### Crystals that contain oxygen: mean nearest-neighbour distance and density

This table brings together 11 crystals that contain oxygen and their mean nearest-neighbour distance and density. The numbers come from PET-MAD-S 1.6+D3(BJ) calculations run in UPET.

```
crystal             mean nearest-neighbour distance (Å)  density (g/cm³)
H4CN2O (P2_12_12)                                 1.072             1.51
Mg3ZnO4 (Pm-3m)                                   2.099             4.54
Sr2AlSbO6 (Fm-3m)                                 2.078             5.99
CaCu2O2 (I4_1/amd)                                1.922             5.17
SiO2 (fluorite)                                   1.957             4.32
GeO2 (I-42d)                                      1.745             3.71
KV2HO6 (R3)                                       1.718             3.20
TiO2 (C2/m)                                       1.847             3.75
La4LuSc3O12 (P-1)                                 2.154             6.55
CaCO3 (R-3c)                                      1.498             2.73
RbHO (Cmcm)                                       1.552             3.50
```

A higher density mostly goes with a larger mean nearest-neighbour distance here, although the trend is not strict. Not every crystal fits, though. Sr2AlSbO6 has a higher density than Mg3ZnO4 (5.99 g/cm³ against 4.54 g/cm³), yet a smaller mean nearest-neighbour distance (2.078 Å against 2.099 Å). Looking down the density column, the largest value belongs to La4LuSc3O12 (6.55 g/cm³) and the smallest to H4CN2O (1.51 g/cm³). The 3 crystals that contain hydrogen have a mean density of 2.74 g/cm³. The others average 4.59 g/cm³.